# Crystals of space group P-3m1: density and mean nearest-neighbour distance

Below are 8 crystals of space group P-3m1. For each, density and mean nearest-neighbour distance were computed with PET-OMAD-S in UPET.

\begin{tabular}{lrr}
\hline
crystal & density (g/cm³) & mean nearest-neighbour distance (Å) \\
\hline
TiSiO4 & 1.92 & 1.689 \\
CaZn2Sb2 & 5.58 & 2.771 \\
AlAg & 6.88 & 2.739 \\
ZrCu2Sb2 & 7.60 & 2.585 \\
HfNbAlN3 & 9.28 & 2.125 \\
WMoSi2 & 9.58 & 2.498 \\
PtSb2 & 10.40 & 2.679 \\
Hf5NbN6 & 13.18 & 2.230 \\
\hline
\end{tabular}

No crystal in the table exceeds CaZn2Sb2 in mean nearest-neighbour distance, at 2.771 Å. None falls below TiSiO4, at 1.689 Å. Across these rows, mean nearest-neighbour distance and density vary without a clear pattern.